**Computed maximum atomic spin moment, bulk modulus and Young's modulus for a set of crystals that contain lithium**

Listed below are the maximum atomic spin moment, bulk modulus and Young's modulus of 6 crystals that contain lithium, as calculated using PBEsol and the unnamed code. Unlike the other columns, the mean atomic mass is determined by the formula alone and is not a result of the calculations.

```
crystal    structure  max. spin moment of an atom (μB)  mean atomic mass (u)  bulk modulus (GPa)  Young's modulus (GPa)
LiTiCo6C2     P4/mmm                             0.422                  43.2               224.8                    279
LiTi2       P6_3/mmc                             0.418                  34.2                74.2                     74
NaLiCr2F8       Immm                             2.315                  23.8                47.8                     64
Li2FeO2         Immm                             1.710                  20.3                99.8                    137
Li2MnO2         Immm                             2.485                  20.2                97.5                    143
Li2VAlO4        Pmmn                             1.383                  19.5               121.1                    139
```

The highest Young's modulus in the table is that of LiTiCo6C2, at 279 GPa, whereas NaLiCr2F8, at 64 GPa, has the lowest. For most of the crystals, a higher Young's modulus goes together with a higher bulk modulus. Not all crystals follow this pattern. The Young's modulus is higher for Li2MnO2 (143 GPa) than for Li2FeO2 (137 GPa), whereas the bulk modulus of Li2MnO2 (97.5 GPa) is lower than that of Li2FeO2 (99.8 GPa).